In the following table, 11 crystals of space group I4/mmm are compared by their density, mean nearest-neighbour distance and maximum zone-centre phonon frequency without LO shift. These values come from calculations with PET-OMat-S in UPET. The column with the mean atomic mass follows from the formula alone and is not a calculated result.

| crystal | density (g/cm³) | mean nearest-neighbour distance (Å) | mean atomic mass (u) | max. phonon at Γ, no LO shift (cm⁻¹) |
|---|---|---|---|---|
| Nb3CN2 | 7.83 | 2.17 | 53.1 | 658.7 |
| Al4Co2CuRu | 6.49 | 2.48 | 48.8 | 374.2 |
| Fe4Pd | 8.66 | 2.51 | 66.0 | 274.0 |
| GdFe2Ge2 | 8.34 | 2.51 | 82.8 | 296.8 |
| YNi2Ge2 | 7.22 | 2.51 | 70.3 | 257.5 |
| CaIr2As2 | 9.80 | 2.64 | 114.9 | 250.8 |
| MnFe3Pd4 | 9.54 | 2.69 | 81.0 | 249.9 |
| AgW4 | 16.93 | 2.73 | 168.6 | 205.4 |
| Ti2AlPt | 8.39 | 2.74 | 79.4 | 333.5 |
| Ag2Se | 7.31 | 2.79 | 98.2 | 72.8 |
| Sn5Te4S | 6.01 | 3.06 | 113.6 | 168.9 |

Of the crystals in the table, Nb3CN2 has the highest maximum zone-centre phonon frequency without LO shift, at 658.7 cm⁻¹, and Ag2Se has the lowest maximum zone-centre phonon frequency without LO shift, at 72.8 cm⁻¹. On the whole, the mean nearest-neighbour distance tends to be smaller where the maximum zone-centre phonon frequency without LO shift is higher. An exception is Ti2AlPt: its maximum zone-centre phonon frequency without LO shift is higher than that of YNi2Ge2 (333.5 cm⁻¹ against 257.5 cm⁻¹), yet its mean nearest-neighbour distance is larger (2.74 Å against 2.51 Å).